**Calculated lattice parameter a and density of crystals of space group Pa-3**

For 14 crystals of space group Pa-3, we report the lattice parameter a and density as obtained from calculations with LDA, run in Quantum ESPRESSO. The mean atomic mass is included for reference and comes from the formula, not from the calculations.

| crystal | a (Å) | density (g/cm³) | mean atomic mass (u) |
|---|---|---|---|
| MgO2 | 4.780 | 3.423 | 19 |
| MnSe2 | 5.744 | 7.463 | 71 |
| WSe2 | 6.114 | 9.932 | 114 |
| RuSe2 | 5.880 | 8.463 | 86 |
| FeS2 | 5.286 | 5.394 | 40 |
| CdTe2 | 7.047 | 6.977 | 123 |
| MnS2 | 5.394 | 5.039 | 40 |
| GeS2 | 5.916 | 4.386 | 46 |
| PdSe2 | 6.099 | 7.740 | 88 |
| AlSb | 7.448 | 4.783 | 74 |
| NiAs2 | 5.674 | 7.581 | 70 |
| WS2 | 5.814 | 8.380 | 83 |
| PdS2 | 5.809 | 5.778 | 57 |
| CdS2 | 6.221 | 4.870 | 59 |

Across the table, crystals with a higher density tend to have a higher mean atomic mass as well, although the trend is not strict. Set against CdTe2, WS2 breaks the pattern: with 8.380 g/cm³ its density is higher than the 6.977 g/cm³ of CdTe2, but with 83 u its mean atomic mass is lower than the 123 u of CdTe2. Even with heavier atoms, CdTe2 ends up less dense than WS2, because its volume per atom of 29.164 Å³ exceeds the 16.378 Å³ of WS2 by enough to compensate. Since density is simply mean atomic mass over volume per atom, nothing else is needed to explain this.

The densities here are likely to be slightly too high, since LDA usually gives volumes a little smaller than measured ones.